Below are the formation energy and density of states near the Fermi level of 10 crystals of space group C2/m. All values were calculated with PBE, using CP2K 2026.2.

```
crystal    formation energy (eV/atom)  DOS within 0.2 eV of the Fermi level (states/eV per atom)
LuMnAg2O4                       -1.68                                                       0.14
Zr5C2N3                         -1.52                                                       0.25
ZrTiNb2N4                       -1.42                                                       0.34
Ta2Nb2CN3                       -1.08                                                       0.31
Ta2V2CN3                        -1.01                                                       0.45
NbReSi4                         -0.43                                                       0.19
CuInS2                          -0.35                                                       0.30
AgAu3Pd4                        -0.07                                                       0.62
TiW4                            -0.06                                                       0.64
W4Mo                             0.00                                                       0.48
```

The density of states near the Fermi level and the formation energy tend to rise together. An exception: ZrTiNb2N4, with a higher density of states near the Fermi level than NbReSi4 (0.34 states/eV per atom against 0.19 states/eV per atom), has a formation energy of -1.42 eV/atom, which is lower than the -0.43 eV/atom of NbReSi4.

Another counterexample: the density of states near the Fermi level is higher for Ta2V2CN3 (0.45 states/eV per atom) than for CuInS2 (0.30 states/eV per atom), whereas the formation energy is lower for Ta2V2CN3 (-1.01 eV/atom) than for CuInS2 (-0.35 eV/atom). In the table, TiW4 has the highest density of states near the Fermi level, at 0.64 states/eV per atom, and LuMnAg2O4 has the lowest density of states near the Fermi level, at 0.14 states/eV per atom.